### Change in volume per atom, density of states near the Fermi level and substitution energy for a set of point defects in crystals that contain palladium

We calculated the change in volume per atom, density of states near the Fermi level and substitution energy of 12 point defects in crystals that contain palladium with r2SCAN. The calculations used the unnamed code. The table gives the results.

| crystal | crystal structure | defect | change in volume (%) | DOS within 0.4 eV of the Fermi level (states/eV per atom) | substitution energy (eV) |
|---|---|---|---|---|---|
| PdPt3Si2Ge2 | Pm | Al-doped, cell of 32 atoms | 0.1 | 0.24 | −0.9 |
| Co3PdSi3Ge | R3 | Zn-doped, cell of 32 atoms | −0.3 | 0.31 | −0.8 |
| TiPd3 | P6_3/mmc | Hf-doped, cell of 48 atoms | 0.6 | 0.45 | −0.8 |
| PdTe2 | CdI2 type | Cl-doped, cell of 54 atoms | −0.1 | 0.47 | −0.4 |
| Pd | fcc | Re-doped, cell of 27 atoms | −0.2 | 1.46 | −0.1 |
| PdSe2 | Pa-3 | Pb-doped, cell of 24 atoms | 5.9 | 0.53 | 0.5 |
| AgPd2Sn | P4/mmm | Au-doped, cell of 32 atoms | 0.6 | 0.48 | 0.6 |
| Pd3P | Pnma | As-doped, cell of 32 atoms | 0.9 | 0.35 | 0.7 |
| InPd3 | I4/mmm | Ni-doped, cell of 32 atoms | −0.8 | 0.54 | 0.7 |
| LaPd2Ge2 | I4/mmm | Sr-doped, cell of 25 atoms | 0.4 | 0.55 | 0.9 |
| ScPd6Sb | P4/mmm | As-doped, cell of 32 atoms | −0.8 | 0.44 | 0.9 |
| AlPd | P2_13 | Zn-doped, cell of 32 atoms | 0.0 | 0.29 | 1.0 |

Here, knowing the substitution energy says little about the change in volume per atom. The defects are neutral, and their energies are given for exchange of atoms with the pure elements.